Using r2SCAN as implemented in the unnamed plane-wave code, the density of states near the Fermi level, substitution energy and change in volume per atom were calculated for 7 oxygen-doped crystals that contain carbon. The results are shown below.

| crystal | crystal structure | defect | DOS within 0.4 eV of the Fermi level (states/eV per atom) | substitution energy (eV) | change in volume (%) |
|---|---|---|---|---|---|
| NbMo3C2N2 | P3m1 | O-doped, +1.2% biaxial strain in the (0001) plane, cell of 32 atoms | 0.31 | -1.00 | 0.147 |
| HfNb3C2N2 | P-6m2 | O-doped, cell of 32 atoms | 0.34 | -1.63 | 0.177 |
| Ta6C2N | P312 | O-doped, cell of 27 atoms | 0.31 | -1.65 | -0.302 |
| SnC | P3m1 | O-doped, cell of 24 atoms | 0.09 | -1.68 | 1.252 |
| Th3B2C3 | P2/m | O-doped, cell of 32 atoms | 0.29 | -1.72 | -0.821 |
| Ti4C3N | Pm-3m | O-doped, cell of 32 atoms | 0.24 | -2.03 | 0.127 |
| YC2 | I4/mmm | O-doped, cell of 24 atoms | 0.25 | -2.18 | -0.001 |

The highest density of states near the Fermi level in the table is that of O-doped HfNb3C2N2, at 0.34 states/eV per atom. At the other end stands O-doped SnC, with 0.09 states/eV per atom. Crystals with a higher density of states near the Fermi level mostly have a higher substitution energy as well. Not every pair follows this. Although O-doped YC2 has a higher density of states near the Fermi level than O-doped SnC (0.25 states/eV per atom against 0.09 states/eV per atom), its substitution energy is lower (-2.18 eV against -1.68 eV). A mean density of states near the Fermi level of 0.30 states/eV per atom is found for the 4 crystals that contain nitrogen, and one of 0.21 states/eV per atom for the rest.

We consider neutral defects only, with energies given for atoms exchanged with the pure elements.